Poisson's ratio, formation energy and Young's modulus for a set of crystals that contain calcium

Calculated values of the Poisson's ratio, formation energy and Young's modulus follow for 9 crystals that contain calcium. The method is SevenNet-0, and the program is SevenNet 0.13.0. Mean atomic masses are obtained from the formulas, independently of any calculation.

| crystal | structure | mean atomic mass (u) | Poisson's ratio | formation energy (eV/atom) | Young's modulus (GPa) |
|---|---|---|---|---|---|
| Ca6ZrO8 | Fm-3m | 30.65 | 0.2494 | −3.074 | 147 |
| CaZrAl2O6 | P4/mmm | 28.13 | 0.2614 | −2.928 | 286 |
| Ca2AuBrO2 | R-3m | 64.84 | 0.3373 | −2.084 | 56 |
| Ca3Ru2O7 | I4/mmm | 36.20 | 0.3831 | −1.929 | 106 |
| Sr2Ca4GeSnO2 | Cmmm | 55.89 | 0.2631 | −1.577 | 71 |
| Ca8Bi3SbO2 | Amm2 | 78.67 | 0.2870 | −1.560 | 54 |
| CaInAsO | P6_3mc | 61.45 | 0.2786 | −1.410 | 57 |
| CaMgTe4 | P2_1/c | 95.80 | 0.4165 | −0.796 | 17 |
| Ca2LaSiP | P4mm | 55.62 | 0.3953 | −0.336 | 22 |

A higher Young's modulus generally goes with a lower Poisson's ratio. Ca3Ru2O7 and Ca8Bi3SbO2 run against this tendency. Ca3Ru2O7 has the higher Young's modulus, 106 GPa against 54 GPa, but its Poisson's ratio, 0.3831, is higher than the 0.2870 of Ca8Bi3SbO2. The highest Poisson's ratio belongs to CaMgTe4 (0.4165), the lowest Poisson's ratio to Ca6ZrO8 (0.2494).

These results do not establish that each crystal can be made. Some of the structures exist only on paper.